The volume per atom and formation energy shown here for 13 crystals that contain nitrogen were obtained by calculation, with PBE as the method and VASP as the program. The mean atomic mass in the table is taken from the formula rather than from the calculations.

| crystal | structure | volume per atom (Å³) | formation energy (eV/atom) | mean atomic mass (u) |
|---|---|---|---|---|
| In3SbPN | P3m1 | 25.7 | 0.15 | 85.2 |
| W2MoN3 | P3m1 | 11.9 | -0.11 | 84.3 |
| VPbSbN | P3m1 | 20.7 | -0.19 | 98.5 |
| ZrW2N3 | P3m1 | 13.0 | -0.37 | 83.5 |
| AlGa2P2N | Cm | 17.3 | -0.44 | 40.4 |
| AlB4PN4 | R3m | 8.0 | -0.64 | 15.7 |
| Ta2NbVC2N2 | P3m1 | 10.7 | -0.68 | 69.7 |
| TiNb2MoN4 | P-3m1 | 10.4 | -0.98 | 48.2 |
| ZrCrN2 | P4/mmm | 10.9 | -1.04 | 42.8 |
| Hf4VCN4 | R3m | 11.3 | -1.44 | 83.3 |
| Zr3Hf2NbN6 | P3m1 | 11.7 | -1.61 | 67.3 |
| Zr4Ti2NbN7 | R-3m | 11.2 | -1.61 | 46.5 |
| Sc5TiN6 | P-3m1 | 11.1 | -1.89 | 29.7 |

- No crystal in the table exceeds In3SbPN in volume per atom, which reaches 25.7 Å³ there, and none falls below AlB4PN4, at 8.0 Å³.
- As a rule, though not a strict one, the crystals with a larger volume per atom are also those with a higher mean atomic mass.
- The tendency does not always hold. For AlGa2P2N the volume per atom is 17.3 Å³, for Ta2NbVC2N2 it is 10.7 Å³. The mean atomic mass of AlGa2P2N is 40.4 u, which is lower than the 69.7 u of Ta2NbVC2N2.
- With volumes per atom of 11.3 Å³ and 11.1 Å³, Hf4VCN4 and Sc5TiN6 are nearly level, whereas their mean atomic masses of 83.3 u and 29.7 u are not.
- The 3 crystals that contain phosphorus have a mean volume per atom of 17.0 Å³, the others one of 12.3 Å³.

Whether all of these crystals can be made is not something such calculations reveal. Some of them exist only on paper.